For 6 crystals that contain bismuth I calculated the formation energy, minimum optical phonon frequency and maximum zone-centre phonon frequency without LO shift with PBE, running the calculations in GPAW 26.7.0. The results are in the table that follows.

\begin{tabular}{lrrr}
\hline
crystal & formation energy (eV/atom) & min. optical phonon at Γ (cm⁻¹) & max. phonon at Γ, no LO shift (cm⁻¹) \\
\hline
La2BiClF2 (P4mm) & -2.59 & 43 & 260.4 \\
AlGaBiSb (R3m) & -0.06 & 38 & 293.5 \\
Ga2InBi3 (I-4m2) & 0.00 & 28 & 175.4 \\
GaInBi2 (P4\_2/nmc) & 0.03 & 24 & 123.7 \\
In2Bi (P6/mmm) & 0.07 & -33 & 86.3 \\
NaBiS2 (P4/mmm) & -0.67 & -180 & 251.9 \\
\hline
\end{tabular}

A higher formation energy usually goes with a lower maximum zone-centre phonon frequency without LO shift here. The tendency does not hold for AlGaBiSb and La2BiClF2. The formation energy of AlGaBiSb is -0.06 eV/atom and that of La2BiClF2 is -2.59 eV/atom, but the maximum zone-centre phonon frequency without LO shift of AlGaBiSb, 293.5 cm⁻¹, is higher than the 260.4 cm⁻¹ of La2BiClF2. If I take the 3 crystals that contain indium, their formation energies average 0.03 eV/atom. For the rest of the table the average is -1.11 eV/atom. I find the highest formation energy for In2Bi, 0.07 eV/atom, and the lowest for La2BiClF2, -2.59 eV/atom. A negative entry in this table of phonon frequencies stands for an imaginary frequency, and such a frequency tells us that the structure, as given, is not stable.